The table lists the effective hole mass and longitudinal speed of sound of 18 crystals that contain sulfur. All values were calculated with r2SCAN in VASP.

| crystal | hole mass (mₑ) | longitudinal speed of sound (km/s) |
|---|---|---|
| Mg2ScCuS4 (I-42m) | 2.045 | 5.80 |
| ZnS (zinc blende) | 0.399 | 5.47 |
| AlCdPS (R3m) | 0.375 | 5.65 |
| Ca3SiS (Imma) | 0.775 | 5.55 |
| Au2S (Pn-3m) | 0.487 | 2.96 |
| Cd3SeS2 (Imm2) | 0.322 | 4.01 |
| InAgS2 (I-42d) | 0.357 | 4.04 |
| Mg3Hg2S5 (I-4m2) | 0.603 | 4.37 |
| Hf2SN2 (P-3m1) | 0.430 | 5.55 |
| Cd4TeSeS2 (Amm2) | 0.268 | 3.74 |
| Cu2S (Pn-3m) | 0.566 | 4.09 |
| Sr6Si2SO (C2/m) | 0.281 | 4.35 |
| Mg5Se4S (Immm) | 0.599 | 5.84 |
| CsAlS2 (C2/c) | 1.917 | 3.12 |
| Cd4TeSeS2 (Pm) | 0.293 | 3.74 |
| Ca6Si2SO (C2/m) | 0.254 | 5.99 |
| SnS2 (I-42d) | 0.682 | 2.70 |
| AgSbS2 (R3m) | 0.284 | 3.83 |

For Ca6Si2SO, the longitudinal speed of sound is 5.99 km/s. No other crystal here reaches that. At the other end stands SnS2, with 2.70 km/s. No clear trend links the effective hole mass to the longitudinal speed of sound in these crystals. The longitudinal speed of sound is almost equal for Mg2ScCuS4 (5.80 km/s) and Mg5Se4S (5.84 km/s). The effective hole mass is not: 2.045 mₑ for Mg2ScCuS4, 0.599 mₑ for Mg5Se4S. 3 crystals in the table contain magnesium. Their mean longitudinal speed of sound is 5.34 km/s. The others average 4.32 km/s.